The table lists band gaps for 11 crystals that contain oxygen, calculated with LDA+U in GPAW. A prior relaxation with r2SCAN supplies the structures used here. The mean atomic mass is not a calculated result. It follows from the formula.

| crystal | structure | mean atomic mass (u) | band gap (eV) |
|---|---|---|---|
| TaPb2BiO6 | Pmm2 | 90 | 1.332 |
| CeCuPbO4 | I4mm | 68 | 0.000 |
| ScBiO3 | R3m | 60 | 2.745 |
| CdCu2SnO4 | I4mm | 53 | 0.000 |
| YTi2AuO6 | Pmn2_1 | 48 | 1.226 |
| AlInCu2O4 | P2/m | 42 | 1.369 |
| YCrO3 | Pnma | 38 | 3.203 |
| Mg2ZnCdO4 | Pm | 36 | 1.068 |
| MnSeO4 | Cmcm | 33 | 1.366 |
| VO2 | P4_2/mnm | 28 | 0.000 |
| CrBO3 | R-3c | 22 | 3.006 |

The 3 crystals that contain copper have a mean band gap of 0.456 eV, the rest 1.743 eV. Knowing the band gap of a crystal here says little about its mean atomic mass.